Crystals that contain nitrogen: bulk modulus, mean nearest-neighbour distance and Debye temperature

For 11 crystals that contain nitrogen, the bulk modulus, mean nearest-neighbour distance and Debye temperature were calculated with SevenNet-l3i5 using SevenNet, and the results are given below.

\begin{tabular}{lrrrr}
\hline
crystal & structure & bulk modulus (GPa) & mean nearest-neighbour distance (Å) & elastic Debye temperature (K) \\
\hline
BaCNClO & P2\_1/m & 29.5 & 1.93 & 240 \\
VAl3N & Pm-3m & 94.3 & 2.17 & 398 \\
TmN & rock salt & 172.3 & 2.41 & 461 \\
ZrSiN2O & Cc & 139.4 & 1.74 & 480 \\
HfTiVN3 & P-3m1 & 269.8 & 2.13 & 521 \\
YSc2In2N5 & P-1 & 169.9 & 2.29 & 534 \\
ZrTiNb2N4 & P4mm & 233.6 & 2.17 & 552 \\
ZrNb3C2N2 & P-3m1 & 286.1 & 2.25 & 638 \\
HfTi3N4 & Pm-3m & 273.9 & 2.17 & 643 \\
YSc2AlN4 & P2/m & 197.1 & 2.23 & 683 \\
ScN & NiAs type & 193.4 & 2.28 & 756 \\
\hline
\end{tabular}

Among these crystals, the Debye temperature is highest for ScN (756 K) and lowest for BaCNClO (240 K). As a tendency, the Debye temperature increases with the bulk modulus, so crystals with a higher bulk modulus mostly show a higher Debye temperature. An exception is HfTiVN3, whose bulk modulus of 269.8 GPa is higher than that of ScN (193.4 GPa), while its Debye temperature, 521 K, is lower than that of ScN, 756 K. The 3 crystals that contain scandium have a mean Debye temperature of 658 K, while the others have one of 492 K. Whether all of these crystals can be made is not shown by the calculations, and some exist only on paper.